For 7 crystals that contain lead, the shortest interatomic distance, width of the top valence band and band gap given below were calculated with PBE using the unnamed code. Band gaps calculated with PBE are usually smaller than measured ones.

\begin{tabular}{lrrr}
\hline
crystal & shortest distance (Å) & top valence band width (eV) & band gap (eV) \\
\hline
PbTiO3 (cubic perovskite) & 1.983 & 1.20 & 1.7 \\
PbTiO3 (P4mm) & 1.740 & 1.37 & 2.0 \\
PbF2 (fluorite) & 2.598 & 1.75 & 4.4 \\
CsPbCl3 (cubic perovskite) & 2.868 & 2.05 & 2.2 \\
PbTe (rock salt) & 3.285 & 2.51 & 0.8 \\
PbSe (rock salt) & 3.109 & 2.92 & 0.4 \\
PbS (rock salt) & 3.004 & 3.16 & 0.5 \\
\hline
\end{tabular}

The width of the top valence band and the shortest interatomic distance tend to rise together: a larger width of the top valence band usually means a larger shortest interatomic distance. For PbS and PbTe, the width of the top valence band is 3.16 eV and 2.51 eV, and the shortest interatomic distance is 3.004 Å and 3.285 Å. Here the crystal with the larger width of the top valence band has the smaller shortest interatomic distance, against the tendency. Along PbS 3.16 eV, PbSe 2.92 eV, PbTe 2.51 eV, where one element is replaced by the next in its group, the width of the top valence band drops step by step.